The 18 point defects in crystals that contain phosphorus in the table were treated with GFN1-xTB in tblite, and their outward shift of the neighbours and maximum shift of a host atom are given as calculated.

```
crystal        crystal structure                                                                 defect  mean outward shift of neighbours (Å)  max. shift of a host atom (Å)
AlGa4As4P                    R3m                       P-on-As antisite (site 1 of 4), cell of 30 atoms                                -0.048                            0.1
In7As2P5                    Imm2                                     P-on-As antisite, cell of 28 atoms                                -0.046                            0.1
AlP                  zinc blende                                     P-on-Al antisite, cell of 54 atoms                                 0.056                            0.1
Al7GaAs4P4                  Pmm2                      As-on-P antisite (next to 4 Al), cell of 32 atoms                                 0.054                            0.1
Al3GaAs2P2                    Cm             P-on-As antisite (next to 2 Al and 2 Ga), cell of 32 atoms                                -0.050                            0.1
ScAl2GaP4                 P4/mmm    Ga vacancy, +3% biaxial strain in the (001) plane, cell of 31 atoms                                 0.035                            0.1
Al2GaAs2P                   P3m1             Ga-on-Al antisite (next to 1 As and 3 P), cell of 24 atoms                                 0.061                            0.1
Al2AsP                      R-3m                                     Al-on-P antisite, cell of 52 atoms                                 0.214                            0.2
AlInP2                       R3m                                    In-on-Al antisite, cell of 28 atoms                                 0.213                            0.2
B12BiSb2As3P6                 Pm                              B vacancy (site 4 of 9), cell of 23 atoms                                -0.167                            0.3
AlB3P4                     P-4m2                        P-on-B antisite (site 2 of 2), cell of 32 atoms                                 0.275                            0.3
B2PN                        P3m1                        P-on-B antisite (3-fold site), cell of 36 atoms                                 0.365                            0.4
Al12Sb2AsP9                   Cm                       P-on-Al antisite (site 8 of 8), cell of 24 atoms                                 0.039                            0.4
Al4AsP3                      R3m                                           As vacancy, cell of 31 atoms                                -0.423                            0.5
In2AsP                      Pmm2     P vacancy, +1% biaxial strain in the (100) plane, cell of 31 atoms                                -0.529                            0.5
Al3GaAsP3                    R3m                             P vacancy (next to 4 Al), cell of 31 atoms                                -0.340                            0.6
AlGaInP3                    Imm2                    P vacancy (next to 2 Al and 2 Ga), cell of 29 atoms                                 0.084                            0.7
GaInAsP                     C222  In vacancy, −2.4% biaxial strain in the (110) plane, cell of 31 atoms                                -0.507                            0.7
```

Ranked by outward shift of the neighbours, the crystals show no orderly sequence in maximum shift of a host atom. A mean outward shift of the neighbours of -0.145 Å is found for the 12 crystals that contain arsenic, compared with 0.171 Å for all others.